The table lists the volume per atom and density of 13 crystals that contain iodine, calculated with PBEsol in VASP 6.6.1. The mean atomic mass needs no calculation beyond the formula.

```
crystal         structure  mean atomic mass (u)  volume per atom (Å³)  density (g/cm³)
Li2AuI3             P-3m1                  98.6                  26.1             6.26
FeI2            CdI2 type                 103.2                  30.1             5.69
PbTeI6                 P1                 137.0                  40.5             5.62
CdI2                P-3m1                 122.1                  37.8             5.36
TiIN                 Pmmn                  62.9                  20.7             5.05
CaAgI3   cubic perovskite                 105.7                  35.7             4.92
BaSrI4             P4/mmm                 122.1                  43.9             4.61
BAsI6               Fm-3m                 105.9                  38.7             4.54
Sr2H3I              P-3m1                  50.9                  19.0             4.45
ZrSnI6              Fm-3m                 121.4                  52.2             3.86
K2ZnI4             P4/mmm                  93.0                  42.5             3.64
BAsI6                  Cm                 105.9                  51.3             3.43
Li3SI               Pm-3m                  36.0                  20.5             2.91
```

The mean atomic mass mostly rises with the volume per atom: a larger volume per atom tends to mean a higher mean atomic mass. ZrSnI6 and PbTeI6 run against this: ZrSnI6 has the larger volume per atom (52.2 Å³ against 40.5 Å³), yet its mean atomic mass is lower (121.4 u against 137.0 u). The volume per atom ranges from 19.0 Å³ for Sr2H3I to 52.2 Å³ for ZrSnI6.